Values of volume per atom, density and Young's modulus for crystals of space group Pm

Listed are 9 crystals of space group Pm with their volume per atom, density and Young's modulus, each calculated with Stillinger-Weber in LAMMPS.

| crystal | volume per atom (Å³) | density (g/cm³) | Young's modulus (GPa) |
|---|---|---|---|
| Zn7HgS8 | 20.466 | 4.6 | 68 |
| Zn7HgSe4S4 | 22.058 | 5.2 | 86 |
| ZnCd3Se3S | 25.647 | 5.4 | 84 |
| Zn2Hg2SeS3 | 23.050 | 6.4 | 66 |
| Cd3HgTe2Se2 | 30.701 | 6.4 | 58 |
| Zn2Hg2TeSeS2 | 25.330 | 6.6 | 72 |
| Zn2Hg4Te3SeS2 | 27.694 | 7.3 | 51 |
| CdHg3Te2Se2 | 30.755 | 7.6 | 48 |
| Hg4Se3S | 27.345 | 8.1 | 54 |

The Young's modulus and the density tend to move in opposite directions across the table. An exception is ZnCd3Se3S: its Young's modulus is higher than that of Zn7HgS8 (84 GPa against 68 GPa), yet its density is higher (5.4 g/cm³ against 4.6 g/cm³). No crystal in the table exceeds the Young's modulus of Zn7HgSe4S4 (86 GPa), and none falls below that of CdHg3Te2Se2 (48 GPa).